For 6 crystals of space group I-4 that contain arsenic I calculated the density, lattice parameter c and band gap with LDA, using GPAW. The results are in the table.

| crystal | density (g/cm³) | c (Å) | band gap (eV) |
|---|---|---|---|
| MgBePb2As4 | 6.20 | 11.94 | 0.0 |
| In4Sb2AsP | 5.74 | 12.28 | 0.0 |
| ZnCdSi2As4 | 5.06 | 10.91 | 0.9 |
| Ga4SbAsP2 | 5.00 | 11.23 | 0.7 |
| Mg2SiSnAs4 | 4.16 | 11.21 | 1.1 |
| MgBeSi2As4 | 3.93 | 10.81 | 1.0 |

There was a general tendency for a larger lattice parameter c to go with a smaller band gap. Mg2SiSnAs4 and ZnCdSi2As4 did not fit this. The lattice parameter c of Mg2SiSnAs4 was larger (11.21 Å against 10.91 Å), but its band gap was larger, 1.1 eV against 0.9 eV. The lattice parameter c ranged from 10.81 Å for MgBeSi2As4 up to 12.28 Å for In4Sb2AsP. I split the table into the 3 crystals that contain silicon and the remainder. The mean lattice parameter c was 10.98 Å for the first group and 11.82 Å for the second.